Shear modulus, Grüneisen parameter and density of crystals of space group C2/m

The table below lists the shear modulus, Grüneisen parameter and density of 10 crystals of space group C2/m, calculated with PBEsol in VASP.

| crystal | shear modulus (GPa) | Grüneisen parameter at 300 K | density (g/cm³) |
|---|---|---|---|
| BaSrMg4Sb4 | 26.2 | 1.28 | 4.375 |
| Ca2MgC3N6 | 22.8 | 1.08 | 2.386 |
| AlCu3Rh2O6 | 54.9 | 0.86 | 6.540 |
| In2Si2O7 | 63.3 | 0.44 | 4.982 |
| Cs2KLa3S6 | 21.6 | 1.38 | 4.125 |
| ScGa2Cu3O6 | 53.0 | 0.86 | 5.669 |
| InCu3Rh2O6 | 40.1 | 0.67 | 6.882 |
| SrCaMg4Sb4 | 27.0 | 1.25 | 4.104 |
| TaSb2 | 79.4 | 1.40 | 10.609 |
| CoSi | 112.1 | 1.78 | 6.815 |

Cs2KLa3S6 and CoSi mark the lower and upper limits of the shear modulus, with 21.6 GPa and 112.1 GPa respectively. Crystals with a higher density tend to have a higher shear modulus as well, though not without exceptions. The rule does not hold for every pair. Although InCu3Rh2O6 has the higher density (6.882 g/cm³, compared with 4.982 g/cm³ for In2Si2O7), its shear modulus of 40.1 GPa is lower than the 63.3 GPa of In2Si2O7. Among the crystals that contain magnesium, 3 in number, the mean shear modulus is 25.3 GPa, against 60.6 GPa among the others. Although the density of InCu3Rh2O6 (6.882 g/cm³) is close to that of CoSi (6.815 g/cm³), their shear modulus differs clearly, at 40.1 GPa and 112.1 GPa.